Using r2SCAN in VASP, we calculated the minimum direct gaps of 12 crystals of three elements, and the results are collected in the table below. Each structure had first been relaxed with LDA, a separate method from that used for the calculations themselves. The mean atomic mass is given by the formula of each crystal, not by the calculations.

```
crystal   structure  mean atomic mass (u)  minimum direct gap (eV)
GaIn7As8         Pm                 92.05                     0.24
TaNO         P2_1/c                 70.32                     2.54
Ga3AlAs4         Cm                 66.98                     1.21
GaAlAs2        P3m1                 61.64                     1.34
ScIn5N6        P31m                 58.59                     1.11
GaAl3As4         Cm                 56.29                     1.55
ZrHfO4       P2_1/c                 55.62                     4.34
TaAlO4        P-4m2                 45.32                     3.61
Na4BrCl3       Pmmm                 34.78                     4.52
Li7TaO6          R3                 23.25                     5.34
Li2SO        P6_3mc                 15.48                     0.31
B3PN2          Imm2                 15.24                     0.79
```

As far as this table goes, the mean atomic mass and the minimum direct gap seem to be unrelated. Of all the crystals here, Li7TaO6 has the largest minimum direct gap, at 5.34 eV, and GaIn7As8 the smallest minimum direct gap, at 0.24 eV.